# Computed density, volume per atom and effective hole mass for a set of crystals of three elements

This entry collects density, volume per atom and effective hole mass for 6 crystals of three elements. The values come from r2SCAN calculations carried out in the unnamed code. The mean atomic mass given for each crystal follows from its formula alone.

| crystal | mean atomic mass (u) | density (g/cm³) | volume per atom (Å³) | hole mass (mₑ) |
|---|---|---|---|---|
| CdSiP2 (I-42d) | 50.61 | 4.0 | 21.243 | 0.29 |
| LaScO3 (cubic perovskite) | 46.37 | 5.8 | 13.270 | 0.75 |
| Sc2SnTe (I-42d) | 84.06 | 3.9 | 35.840 | 0.88 |
| Al2InSb3 (Cm) | 89.01 | 4.7 | 31.248 | 0.15 |
| ScGa5N6 (P3m1) | 39.80 | 5.6 | 11.869 | 0.59 |
| Lu3NbO7 (Pnma) | 66.35 | 8.7 | 12.674 | 1.86 |

As a rule, though not always, a higher density comes with a smaller volume per atom. Compare LaScO3 and ScGa5N6: the density is higher for LaScO3 (5.8 g/cm³ as opposed to 5.6 g/cm³), yet the volume per atom of LaScO3 is larger, at 13.270 Å³ against 11.869 Å³. Although LaScO3 has the larger volume per atom, it is the denser of the two, because its atoms are heavier on average (46.37 u against 39.80 u for ScGa5N6). Density is mean atomic mass divided by volume per atom, so the heavier atoms more than make up for the extra room.